**Maximum zone-centre phonon frequency without LO shift, mean nearest-neighbour distance and transverse speed of sound for a set of crystals of space group R3**

This table collects calculated maximum zone-centre phonon frequency without LO shift, mean nearest-neighbour distance and transverse speed of sound for 10 crystals of space group R3. The calculations were carried out in SevenNet with SevenNet-0. The mean atomic mass in the table is not a calculated result, as it follows directly from the chemical formula.

| crystal | max. phonon at Γ, no LO shift (cm⁻¹) | mean nearest-neighbour distance (Å) | transverse speed of sound (km/s) | mean atomic mass (u) |
|---|---|---|---|---|
| La5YO9 | 499.71 | 2.383 | 2.098 | 61.83 |
| ScAlInBiO6 | 599.11 | 2.036 | 2.951 | 49.17 |
| Na2V3MnO8 | 646.73 | 1.960 | 2.838 | 27.27 |
| AlGa2InO6 | 645.00 | 1.946 | 3.552 | 37.72 |
| Li7TiO6 | 652.21 | 1.937 | 3.908 | 13.75 |
| ScAl2GaO6 | 681.79 | 1.913 | 4.602 | 26.46 |
| Mg2ZrSiO6 | 680.79 | 1.900 | 4.332 | 26.39 |
| Mg2HfSiO6 | 691.35 | 1.899 | 3.811 | 35.12 |
| Mg2TiSiO6 | 715.35 | 1.874 | 4.718 | 22.06 |
| Ba3Mg2CdB3O9F3 | 1240.88 | 1.776 | 2.383 | 38.40 |

Looking at the maximum zone-centre phonon frequency without LO shift, the two ends of the range are Ba3Mg2CdB3O9F3 at 1240.88 cm⁻¹ and La5YO9 at 499.71 cm⁻¹. Broadly speaking, the mean nearest-neighbour distance falls as the maximum zone-centre phonon frequency without LO shift rises, though there are some exceptions. Na2V3MnO8 goes against this. Its maximum zone-centre phonon frequency without LO shift is higher than that of AlGa2InO6 (646.73 cm⁻¹ against 645.00 cm⁻¹), yet its mean nearest-neighbour distance is larger (1.960 Å against 1.946 Å). If the table is split into the 4 crystals that contain magnesium and the remainder, the mean maximum zone-centre phonon frequency without LO shift is 832.09 cm⁻¹ for the first group and 620.76 cm⁻¹ for the second. The maximum zone-centre phonon frequency without LO shift does not change in one direction along the series Mg2TiSiO6 715.35 cm⁻¹, Mg2ZrSiO6 680.79 cm⁻¹, Mg2HfSiO6 691.35 cm⁻¹, even though only a single element is swapped down the group.